# Calculated mean nearest-neighbour distance, density, effective electron mass and band gap of crystals that contain scandium

This table holds calculated values for 10 crystals that contain scandium. It gives their mean nearest-neighbour distance, density, effective electron mass and band gap. PBE in the unnamed plane-wave code was used.

```
crystal        structure  mean nearest-neighbour distance (Å)  density (g/cm³)  electron mass (mₑ)  band gap (eV)
Sc2GeTe3Se          Imm2                               2.7860            5.283                 0.5           0.31
ScInN2            P4/mmm                               2.2994            6.334                 0.1           0.41
Sc4S3O3              R32                               2.2660            3.341                 2.0           1.38
ScInN2                C2                               2.2633            6.348                 0.2           1.71
Sc4AlInN6           C2/m                               2.1943            4.984                 0.5           0.94
YScAlN3             C2/c                               2.1453            4.772                 0.3           0.60
MgSc2PbO6          P-6m2                               2.0577            5.386                 0.6           0.95
ScGa3O6              R32                               1.9774            5.517                 0.3           2.83
Sc2Al4GaInO12        P-1                               1.8437            4.432                 0.4           2.16
ScBSO2                Cc                               1.6160            3.137                 1.6           3.08
```

Crystals with a larger effective electron mass mostly have a lower density. MgSc2PbO6 is an exception. Its effective electron mass is larger than that of YScAlN3 (0.6 mₑ against 0.3 mₑ). But its density is higher: 5.386 g/cm³ against 4.772 g/cm³.